Using mBEEF as implemented in VASP, we computed the volume per atom and density of 9 crystals with the rock-salt structure, and the table shows them side by side. Mean atomic masses are fixed by the formula alone and are not outputs of the calculations.

```
crystal  mean atomic mass (u)  volume per atom (Å³)  density (g/cm³)
TaP                     106.0                  15.7             11.2
HgSe                    139.8                  23.6              9.8
ZrN                      52.6                  11.9              7.3
ZrC                      51.6                  12.9              6.6
ZnSe                     72.2                  19.3              6.2
FeO                      35.9                   9.8              6.1
CdS                      72.2                  20.7              5.8
AlN                      20.5                   8.1              4.2
MgO                      20.2                   9.2              3.6
```

Where the mean atomic mass is higher, the volume per atom is usually larger too. The rule does not hold for every pair. TaP has a higher mean atomic mass than CdS (106.0 u against 72.2 u), yet a smaller volume per atom (15.7 Å³ against 20.7 Å³). The largest volume per atom in the table belongs to HgSe, at 23.6 Å³, and the smallest volume per atom to AlN, at 8.1 Å³.